## Results for point defects in crystals that contain manganese: maximum atomic spin moment and density of states near the Fermi level

The table below gives the maximum atomic spin moment and density of states near the Fermi level of 9 point defects in crystals that contain manganese, all calculated with PBE in SIESTA. These calculations start from structures relaxed earlier with PBEsol.

| crystal | crystal structure | defect | max. spin moment of an atom (μB) | DOS within 0.4 eV of the Fermi level (states/eV per atom) |
|---|---|---|---|---|
| LiMnAs | P4/nmm | C interstitial, cell of 25 atoms | 3.72 | 0.242 |
| MnS2 | Fd-3m | 12.5% Cr | 2.91 | 0.393 |
| MnAlGe | P4/nmm | 12.5% Mg | 2.15 | 0.447 |
| Mn2Pt2SnSb | R3m | 25% Cr | 3.92 | 0.500 |
| Mn2ZnTe3 | P-3m1 | Zn vacancy, cell of 23 atoms | 3.98 | 0.525 |
| MnGa | P4/mmm | 12.5% Mo, +1.5% biaxial strain in the (001) plane | 2.65 | 0.560 |
| MnS | rock salt | 25% Cr | 4.08 | 0.568 |
| Mn2MoSi | Heusler | Mn-on-Si antisite, cell of 32 atoms | 1.73 | 0.575 |
| MnFeCo3Ni3 | P4mm | 16.7% Ir | 2.69 | 1.083 |

The density of states near the Fermi level is highest for MnFeCo3Ni3 with 16.7% Ir, at 1.083 states/eV per atom, and lowest for the C interstitial in LiMnAs, at 0.242 states/eV per atom. The maximum atomic spin moment and the density of states near the Fermi level seem to vary quite independently of each other in these crystals.